In this section we turn to 8 crystals that contain oxygen, whose densities of states near the Fermi level were calculated with PBEsol using SIESTA and are set out in the table below. It should be said that the structures were not relaxed in these calculations but had been relaxed beforehand with PBE. The column of mean atomic masses is derived from the formulae and does not depend on the calculations.

```
crystal    structure  mean atomic mass (u)  DOS within 0.2 eV of the Fermi level (states/eV per atom)
HfNbSnO6        Imm2                    54                                                        0.1
La2AlRuO6     P4/mmm                    50                                                        0.3
HfNbGeO6        Imm2                    49                                                        0.1
HfNbSiO6        Imm2                    44                                                        0.2
LaYV2O6       P4/mmm                    43                                                        0.7
LaYTi2O6          Pm                    42                                                        0.3
Na2CoRuO4       C2/m                    34                                                        0.7
Li2MnFeO4      I-4m2                    24                                                        0.4
```

- The 3 crystals that contain niobium have a mean density of states near the Fermi level of 0.1 states/eV per atom, whereas the others average 0.5 states/eV per atom.
- A tendency can be seen between the two properties, in that a higher density of states near the Fermi level usually comes with a lower mean atomic mass.
- A departure from this tendency is seen for La2AlRuO6 and HfNbSiO6. Of the two, La2AlRuO6 has the higher density of states near the Fermi level, 0.3 states/eV per atom compared with 0.2 states/eV per atom, whereas its mean atomic mass, 50 u, is higher than the 44 u of HfNbSiO6.

Whether all of these crystals can be made is not something these calculations can tell, and several of them are known only on paper.